**Density, effective hole mass, volume per atom and effective electron mass of crystals of space group Cmcm**

We take 6 crystals of space group Cmcm and compare their density, effective hole mass, volume per atom and effective electron mass, calculated with LDA using CP2K.

```
crystal,density (g/cm³),hole mass (mₑ),volume per atom (Å³),electron mass (mₑ)
CaSO4,3.09,3.195,12.20,0.5
ZrAl2O5,4.32,1.114,10.82,1.5
TiAl2O5,3.82,1.013,9.88,2.3
InCl,4.77,0.256,26.17,0.2
InBr,5.56,0.215,29.09,0.2
InI,5.97,0.172,33.62,0.2
```

- InI has the highest density in the table, 5.97 g/cm³, while CaSO4 has the lowest, 3.09 g/cm³.
- Crystals with a higher density tend to have a smaller effective hole mass, though not in every case.
- The trend fails for ZrAl2O5 and TiAl2O5. ZrAl2O5 leads in density, 4.32 g/cm³ to 3.82 g/cm³, and yet its effective hole mass of 1.114 mₑ is larger than the 1.013 mₑ of TiAl2O5.